**Worked example on films with (100) faces: mean nearest-neighbour distance, surface energy and density of states near the Fermi level**

In the table, 9 films with (100) faces appear with their mean nearest-neighbour distance, surface energy and density of states near the Fermi level. Each value was calculated with PBE in VASP.

| crystal | crystal structure | film | mean nearest-neighbour distance (Å) | surface energy (J/m²) | DOS within 0.2 eV of the Fermi level (states/eV per atom) |
|---|---|---|---|---|---|
| CuSe2(100) | Pnnm | 5.1 Å | 2.3800 | 0.3 | 0.62 |
| CrTeC(100) | Pmn2_1 | 8.5 Å | 2.0143 | 0.4 | 0.38 |
| CaNi2Si2(100) | I4/mmm | 8.0 Å | 2.4068 | 1.4 | 0.59 |
| HfWTe8(100) | P422 | 6.6 Å | 2.8485 | 0.1 | 0.73 |
| WP(100) | Pnma | 5.7 Å | 2.4392 | 2.2 | 0.55 |
| ScCu2IN2(100) | I-4m2 | 6.1 Å | 2.1284 | 0.6 | 0.54 |
| LaSi(100) | Cmcm | 6.9 Å | 2.7557 | 1.2 | 0.86 |
| GaNi2As(100) | Pmn2_1 | 3.5 Å | 2.3543 | 1.0 | 0.87 |
| CaMg(100) | Cmmm | 3.9 Å | 3.3398 | 0.6 | 0.97 |

- Reading down the column, we found the highest density of states near the Fermi level for CaMg(100) (0.97 states/eV per atom) and the lowest density of states near the Fermi level for CrTeC(100) (0.38 states/eV per atom).
- On the whole, the density of states near the Fermi level was higher where the mean nearest-neighbour distance was larger.
- One exception was WP(100). Its mean nearest-neighbour distance of 2.4392 Å was larger than the 2.3543 Å of GaNi2As(100), but its density of states near the Fermi level of 0.55 states/eV per atom was lower than the 0.87 states/eV per atom of GaNi2As(100).
- A useful comparison was that of CuSe2(100) with GaNi2As(100). Their mean nearest-neighbour distances of 2.3800 Å and 2.3543 Å were almost equal, while their densities of states near the Fermi level of 0.62 states/eV per atom and 0.87 states/eV per atom were not.